Table of electron affinity and minimum direct gap for films with (11-20) faces

The table lists the electron affinity and minimum direct gap of 9 films with (11-20) faces, calculated with PBEsol in SIESTA.

| crystal | crystal structure | film | electron affinity (eV) | minimum direct gap (eV) |
|---|---|---|---|---|
| AlGa4P5(11-20) | R3m | 5.8 Å | 5.06 | 0.476 |
| Ge2Sn(11-20) | P-3m1 | 8.4 Å, H-capped | 3.63 | 0.869 |
| Ga2InSb3(11-20) | P3m1 | 8.8 Å | 3.81 | 1.006 |
| Al5Sb3P2(11-20) | – | 11 Å, P at the surface | 3.95 | 1.363 |
| GaBN2(11-20) | R3m | 7.2 Å | 3.36 | 1.858 |
| CuAgBrCl(11-20) | P3m1 | 4.0 Å | 3.37 | 1.897 |
| BaZrS3(11-20) | P3m1 | 4.5 Å | 2.52 | 2.543 |
| Ge3Sn(11-20) | P3m1 | 4.2 Å, H-capped | 2.62 | 2.989 |
| SiSn(11-20) | wurtzite | 4.2 Å, H-capped | 2.66 | 3.021 |

The largest minimum direct gap in the table belongs to SiSn(11-20), at 3.021 eV, and the smallest to AlGa4P5(11-20), at 0.476 eV. In general, the minimum direct gap is smaller where the electron affinity is larger.

An exception appears when Al5Sb3P2(11-20) is compared with Ge2Sn(11-20). With an electron affinity of 3.95 eV against 3.63 eV, Al5Sb3P2(11-20) has the larger electron affinity, while its minimum direct gap (1.363 eV) is larger than that of Ge2Sn(11-20) (0.869 eV). Averaged over the 3 crystals that contain gallium, the minimum direct gap is 1.113 eV. The remaining crystals average 2.114 eV.